These are my HSE06 results from the unnamed code for 10 crystals that contain zirconium, listing the longitudinal speed of sound and density of each.

```
crystal      structure  longitudinal speed of sound (km/s)  density (g/cm³)
MgZrN2            P3m1                                 7.7            4.734
ZrTaN2            Pmma                                 7.0           11.221
ZrTa2SiC4         P3m1                                 5.8            8.102
Zr2TeSe           Amm2                                 5.3            7.466
ZrTiCu          P4/nmm                                 5.3            6.422
ZrSn2             Cmcm                                 4.6            7.967
Zr3C2N          I4/mmm                                 8.6            6.868
ZrTaC2            R-3m                                 7.5           10.381
ZrCo2Si2        I4/mmm                                 7.6            6.719
Zr3Al3Cu2Rh      P-62m                                 6.0            6.407
```

As far as I can tell, the longitudinal speed of sound doesn't follow the density here, in either direction. I get a mean longitudinal speed of sound of 7.8 km/s for the 3 crystals that contain nitrogen and 6.0 km/s for all others. I get the highest longitudinal speed of sound for Zr3C2N, 8.6 km/s, and the lowest longitudinal speed of sound for ZrSn2, 4.6 km/s.